# Computed net spin moment per atom and effective electron mass for a set of crystals that contain manganese

CP2K calculations at the LDA level supplied the net spin moment per atom and effective electron mass of the 7 crystals that contain manganese collected here. These calculations start from structures that had already been relaxed with PBE.

| crystal | net moment per atom (μB) | electron mass (mₑ) |
|---|---|---|
| MnZnSeS (Cm) | 0.0 | 0.19 |
| TiMn3O6 (R3) | 0.3 | 3.72 |
| Mn2AsCl (P-6m2) | 0.0 | 2.21 |
| Ti2MnCdO6 (R3) | 0.5 | 2.05 |
| RbKMnF4 (I4mm) | 0.7 | 0.48 |
| ZrTiMn2O6 (R3) | 1.0 | 2.11 |
| MnSO4 (Cmcm) | 0.8 | 1.85 |

- The largest effective electron mass in the table belongs to TiMn3O6, at 3.72 mₑ, and the smallest effective electron mass to MnZnSeS, at 0.19 mₑ.
- No clear link between net spin moment per atom and effective electron mass emerges from these rows.
- Averaged over the 4 crystals that contain oxygen, the effective electron mass comes to 2.43 mₑ. For the others it is 0.96 mₑ.